This table covers 9 point defects in crystals that contain aluminium. For each crystal it gives the change in volume per atom, distance to the site's neighbours and density of states near the Fermi level. The values come from calculations with r2SCAN in VASP.

<table>
<tr><th>crystal</th><th>crystal structure</th><th>defect</th><th>change in volume (%)</th><th>mean distance to neighbours (Å)</th><th>DOS within 0.4 eV of the Fermi level (states/eV per atom)</th></tr>
<tr><td>ZrAl3</td><td>I4/mmm</td><td>Zn-doped, cell of 32 atoms</td><td>-0.1</td><td>2.895</td><td>0.24</td></tr>
<tr><td>ZrAlNi</td><td>P-62m</td><td>11.1% Au</td><td>2.2</td><td>2.566</td><td>0.50</td></tr>
<tr><td>TiTaNbAl9</td><td>Fmm2</td><td>11.1% In</td><td>3.5</td><td>2.869</td><td>0.25</td></tr>
<tr><td>Ti8Al4CN3</td><td>P-3m1</td><td>16.7% O</td><td>-0.2</td><td>2.140</td><td>0.43</td></tr>
<tr><td>AlRu</td><td>CsCl type</td><td>Ge-doped, cell of 32 atoms</td><td>0.0</td><td>2.556</td><td>0.67</td></tr>
<tr><td>NbAlRu2</td><td>P4/mmm</td><td>25% Ga</td><td>0.2</td><td>2.655</td><td>0.28</td></tr>
<tr><td>Y2AlSi2</td><td>Immm</td><td>25% In</td><td>2.0</td><td>2.735</td><td>0.38</td></tr>
<tr><td>Nb4AlC3</td><td>P6_3/mmc</td><td>16.7% Ga</td><td>-0.1</td><td>3.010</td><td>0.30</td></tr>
<tr><td>Al4NiCu</td><td>P3m1</td><td>Ge-doped, cell of 24 atoms</td><td>0.2</td><td>2.451</td><td>0.35</td></tr>
</table>

Compare the density of states near the Fermi level with the distance to the site's neighbours. Where the density of states near the Fermi level is higher, the distance to the site's neighbours tends to be smaller. The tendency does not hold for ZrAlNi with 11.1% Au and Ge-doped Al4NiCu. The density of states near the Fermi level of ZrAlNi with 11.1% Au is 0.50 states/eV per atom, that of Ge-doped Al4NiCu is 0.35 states/eV per atom. The distance to the site's neighbours of ZrAlNi with 11.1% Au is 2.566 Å, that of Ge-doped Al4NiCu is 2.451 Å, so it is larger for ZrAlNi with 11.1% Au.